Computed volume per atom, density and Fermi velocity of crystals of two elements

The data cover 14 crystals of two elements. For each one the table gives the volume per atom, density and Fermi velocity. We calculated them with PW91, using GPAW 26.7.0.

```
crystal   structure  volume per atom (Å³)  density (g/cm³)  mean Fermi velocity (×10⁵ m/s)
AlCd           R-3m                  20.1             5.76                          12.802
GaSi          I-4m2                  17.5             4.64                          11.190
LiAu      CsCl type                  15.4            10.96                          11.164
Ge3Sn         Fm-3m                  21.3             6.55                          10.411
Ag3Pt    Cu3Au type                  17.1            12.60                           8.598
SiC            Pmma                  10.9             3.06                           7.439
Si3C            R3m                  14.9             2.68                           6.299
NiMo3    Cu3Au type                  14.5             9.93                           5.036
NbNi3        I4/mmm                  12.4             9.03                           3.907
PdRu         P4/mmm                  14.5            11.88                           3.898
Fe3Sn         Fm-3m                  13.6             8.73                           3.270
Fe3Sn    Cu3Au type                  13.8             8.58                           2.877
CuRh        WC type                  13.4            10.32                           2.790
Ni3Pt    Cu3Au type                  12.2            12.61                           2.352
```

Among these crystals, the volume per atom of Ge3Sn is largest, at 21.3 Å³. The volume per atom of SiC is smallest, at 10.9 Å³. The table shows a trend. Where the volume per atom is larger, the Fermi velocity is mostly higher. Fe3Sn (Cu3Au type) is an exception. Its volume per atom is larger than that of SiC (13.8 Å³ against 10.9 Å³). Yet its Fermi velocity is lower: 2.877 ×10⁵ m/s against 7.439 ×10⁵ m/s. The 3 crystals that contain nickel have a mean volume per atom of 13.0 Å³. The others have a mean of 15.7 Å³.